The table below lists the distance to the site's neighbours, change in volume per atom and density of states near the Fermi level of 7 point defects in crystals that contain oxygen, all calculated with PBEsol in VASP.

```
crystal    crystal structure                      defect  mean distance to neighbours (Å)  change in volume (%)  DOS within 0.4 eV of the Fermi level (states/eV per atom)
HfNbO4                 P-4m2  In-doped, cell of 24 atoms                             2.37                 3.707                                                       0.23
Ba2NbFeO6             P4/mmm                     16.7% F                             2.05                 2.086                                                       0.30
Hf2CO                   R-3m  Nb-doped, cell of 28 atoms                             2.31                −0.452                                                       0.28
LiFeO2              I4_1/amd  Co-doped, cell of 32 atoms                             1.92                −0.122                                                       0.56
IrRuO4               P-42_1m  Sb-doped, cell of 24 atoms                             2.01                 1.745                                                       0.46
ZnNi2O4               I4_1/a  Ga-doped, cell of 28 atoms                             1.88                 0.147                                                       0.51
WO2                   rutile                     6.25% N                             1.95                 0.677                                                       0.31
```

The distance to the site's neighbours spans from 1.88 Å for Ga-doped ZnNi2O4 up to 2.37 Å for In-doped HfNbO4. A tendency can be seen for the distance to the site's neighbours to be smaller in crystals whose density of states near the Fermi level is higher. Compared with Ga-doped ZnNi2O4, Co-doped LiFeO2 has the higher density of states near the Fermi level (0.56 states/eV per atom against 0.51 states/eV per atom). Even so, its distance to the site's neighbours is larger: 1.92 Å against 1.88 Å.